I calculated the volume per atom and density of 7 crystals that contain tin with PBE in the unnamed plane-wave code. The results are in the table. For completeness: the mean atomic mass is derived from the formula alone.

| crystal | structure | volume per atom (Å³) | density (g/cm³) | mean atomic mass (u) |
|---|---|---|---|---|
| SnS3 | I4_1/amd | 31.2 | 2.9 | 54 |
| La2SnO4 | R-3m | 17.0 | 6.4 | 66 |
| SnTeCl2 | P4/mmm | 36.3 | 3.6 | 79 |
| Cd4SnO2 | P-3m1 | 21.7 | 6.6 | 86 |
| Ti2SnTe3 | I4/mmm | 30.5 | 5.4 | 100 |
| Sn3Se2 | Pm-3m | 33.8 | 5.0 | 103 |
| Sn2Sb3Te | P4mm | 29.6 | 6.8 | 122 |

The volume per atom and the density mostly run opposite: where the volume per atom is larger, the density tends to be lower. Compare Sn2Sb3Te with La2SnO4: volume per atom 29.6 Å³ against 17.0 Å³, density 6.8 g/cm³ against 6.4 g/cm³. The volume per atom of Sn2Sb3Te is larger, and still its density is higher. The mean atomic mass is 122 u for Sn2Sb3Te and 66 u for La2SnO4. That difference explains why Sn2Sb3Te is the denser crystal despite its larger volume per atom, since density is mean atomic mass divided by volume per atom. SnTeCl2 has the largest volume per atom in the table (36.3 Å³). The smallest volume per atom belongs to La2SnO4 (17.0 Å³). For the 3 crystals that contain tellurium, the volume per atom averages 32.1 Å³. The remaining crystals average 25.9 Å³.